# Results for point defects in crystals that contain niobium: distance to the site's neighbours and change in volume per atom

The table lists the distance to the site's neighbours and change in volume per atom of 15 point defects in crystals that contain niobium, calculated with PET-MAD-S 1.6 in UPET.

| crystal | crystal structure | defect | mean distance to neighbours (Å) | change in volume (%) |
|---|---|---|---|---|
| Nb2O5 | Pmmn | 10% Cl | 2.513 | 0.71 |
| KNbO3 | P4mm | 16.7% W, +2.25% biaxial strain in the (001) plane | 1.949 | −2.15 |
| Nb2N | CdI2 type | Ti-doped, cell of 27 atoms | 2.099 | −0.51 |
| NbMoGe4 | Pmc2_1 | 12.5% Sn | 2.908 | 3.60 |
| Nb3Al | Pm-3n | 25% Zn | 2.901 | −0.60 |
| Ba2ZrNbO6 | P4/mmm | 8.33% Cl | 2.493 | 5.49 |
| NbWMo | P3m1 | 11.1% Ag | 2.833 | 0.38 |
| Ta5Nb2C7 | C2/m | 7.14% N | 2.313 | −0.03 |
| TaNbC2 | Cm | Ti-doped, cell of 24 atoms | 2.213 | −1.01 |
| NbAl3 | I4/mmm | Ge-doped, cell of 36 atoms | 2.828 | −0.08 |
| Ti3Nb2CN4 | Cm | Ta-doped, cell of 30 atoms | 2.192 | −0.10 |
| NbMoCN | P3m1 | O-doped, cell of 32 atoms | 2.296 | 0.35 |
| Nb3Ge | Pm-3n | 25% Sb | 2.949 | 2.07 |
| Nb3Ga | Pm-3n | 12.5% Al | 2.902 | 0.09 |
| TaNb2N3 | Cm | 25% W | 2.199 | −0.87 |

At the two ends of the range in change in volume per atom stand Ba2ZrNbO6 with 8.33% Cl, with 5.49 %, and KNbO3 with 16.7% W, with −2.15 %. Where the change in volume per atom is larger, the distance to the site's neighbours is mostly larger too. An exception is O-doped NbMoCN. With a larger change in volume per atom than Nb3Al with 25% Zn (0.35 % and −0.60 %), it has the smaller distance to the site's neighbours (2.296 Å and 2.901 Å).